Crystals of four elements compared by effective electron mass, minimum direct gap and effective hole mass

For 9 crystals of four elements, we calculated the effective electron mass, minimum direct gap and effective hole mass with AM05, using Quantum ESPRESSO, and collect the results here. Before these calculations, the crystal structures were relaxed with PBE. Unlike the other columns, the mean atomic mass follows directly from the formula.

| crystal | structure | mean atomic mass (u) | electron mass (mₑ) | minimum direct gap (eV) | hole mass (mₑ) |
|---|---|---|---|---|---|
| LaLu2SbO6 | R32 | 70.7 | 0.58 | 1.0 | 2.164 |
| AlIn2AsP2 | P3m1 | 65.6 | 0.06 | 0.7 | 0.139 |
| Y2GaInN4 | I-4m2 | 52.3 | 0.20 | 1.5 | 0.850 |
| Y2ScInN4 | I-4m2 | 49.2 | 0.30 | 0.8 | 0.404 |
| Y2AlInN4 | I-4m2 | 47.0 | 0.40 | 1.7 | 0.830 |
| ScGaIn2O6 | R3 | 44.0 | 0.27 | 2.3 | 1.997 |
| Sc2AlBiO6 | R32 | 42.2 | 0.91 | 1.7 | 3.679 |
| Li2NbBiO6 | R-3 | 41.2 | 0.76 | 1.5 | 2.228 |
| Mg2TiGeO6 | R3 | 26.5 | 1.31 | 3.2 | 1.610 |

On the whole, entries whose effective hole mass is larger also show a larger effective electron mass. LaLu2SbO6 runs against this trend: its effective hole mass is larger than that of Mg2TiGeO6 (2.164 mₑ against 1.610 mₑ), yet its effective electron mass, at 0.58 mₑ, is smaller than the 1.31 mₑ of Mg2TiGeO6. Taken as a group, the 5 crystals that contain oxygen have a mean effective hole mass of 2.336 mₑ, while the others have one of 0.556 mₑ. In this set, the effective hole mass is largest for Sc2AlBiO6 (3.679 mₑ) and smallest for AlIn2AsP2 (0.139 mₑ). Whether every one of these crystals can actually be made is not settled by such calculations. Some of them exist only on paper.